## Calculated elastic constant C11 and volume per atom of crystals of three elements

The elastic constant C11 and volume per atom given here for 13 crystals of three elements come from PET-OMat-S calculations in UPET.

| crystal | C11 (GPa) | volume per atom (Å³) |
|---|---|---|
| Si5SnN8 (R-3m) | 560.1 | 9.27 |
| Hf3Mo2N5 (R-3m) | 382.6 | 11.08 |
| Fe3SnC (Pm-3m) | 380.0 | 11.18 |
| Fe3SeO6 (R3) | 155.8 | 11.31 |
| AlCoNi2 (R3m) | 274.3 | 11.54 |
| GaMo2C (R3m) | 279.0 | 13.37 |
| VNi2Pb (Heusler) | 127.2 | 14.54 |
| Al2GaCu2 (P3m1) | 142.2 | 15.04 |
| Zr2NCl (P-6m2) | 255.7 | 15.35 |
| Al6Cu2Pt (P-3m1) | 154.7 | 16.57 |
| LaPt2Si (R-3m) | 188.1 | 20.56 |
| MgIn3Pt2 (R3m) | 111.9 | 22.17 |
| Mg3Se2S (I-4m2) | 75.2 | 25.62 |

The volume per atom ranges from 9.27 Å³ for Si5SnN8 to 25.62 Å³ for Mg3Se2S. A larger volume per atom tends to go with a lower elastic constant C11.

LaPt2Si is an exception: its volume per atom is larger than that of VNi2Pb (20.56 Å³ against 14.54 Å³), yet its elastic constant C11 is higher (188.1 GPa against 127.2 GPa). Another exception concerns GaMo2C, whose volume per atom of 13.37 Å³ is larger than the 11.31 Å³ of Fe3SeO6, but whose elastic constant C11 of 279.0 GPa is higher than the 155.8 GPa of Fe3SeO6. The 3 crystals that contain platinum have a mean volume per atom of 19.77 Å³, the others one of 13.83 Å³.